### A look at ionisation energy and band gap in films with (11-20) faces

Here 11 films with (11-20) faces are set side by side by their ionisation energy and band gap. Every value was computed with HSE06@PBE using GPAW. Before these calculations, the crystal structures had been relaxed with a different method, PBEsol.

\begin{tabular}{lrrrr}
\hline
crystal & crystal structure & film & ionisation energy (eV) & band gap (eV) \\
\hline
YAlO3(11-20) & – & 8 Å, O at the surface & 7.739 & 5.66 \\
Cd2PI(11-20) & P3m1 & 4.3 Å & 6.157 & 3.04 \\
GaAlP2(11-20) & P3m1 & 5.8 Å & 6.175 & 1.84 \\
BeO(11-20) & wurtzite & 6.7 Å & 8.563 & 7.47 \\
GaInN2(11-20) & – & 7 Å, Ga at the surface & 6.526 & 1.88 \\
AlGaInP3(11-20) & P3m1 & 4.0 Å & 6.108 & 2.69 \\
Al2O3(11-20) & R3m & 7.6 Å & 8.042 & 4.97 \\
AlIn2As3(11-20) & P3m1 & 4.2 Å & 5.632 & 2.28 \\
BN(11-20) & wurtzite & 7.6 Å & 7.532 & 5.46 \\
Al2InP3(11-20) & P3m1 & 5.9 Å & 6.018 & 1.27 \\
AlAgO2(11-20) & R-3m & 8.6 Å & 6.173 & 2.79 \\
\hline
\end{tabular}

The highest ionisation energy in the table belongs to BeO(11-20), at 8.563 eV, while AlIn2As3(11-20) sits at the other end with 5.632 eV. Broadly speaking, a higher ionisation energy goes hand in hand with a larger band gap in this table.

The trend does not always hold. GaAlP2(11-20) has a higher ionisation energy than AlGaInP3(11-20) (6.175 eV against 6.108 eV), yet its band gap is smaller: 1.84 eV compared with 2.69 eV. A mean ionisation energy of 7.629 eV for the 4 crystals that contain oxygen stands against 6.307 eV for all the others.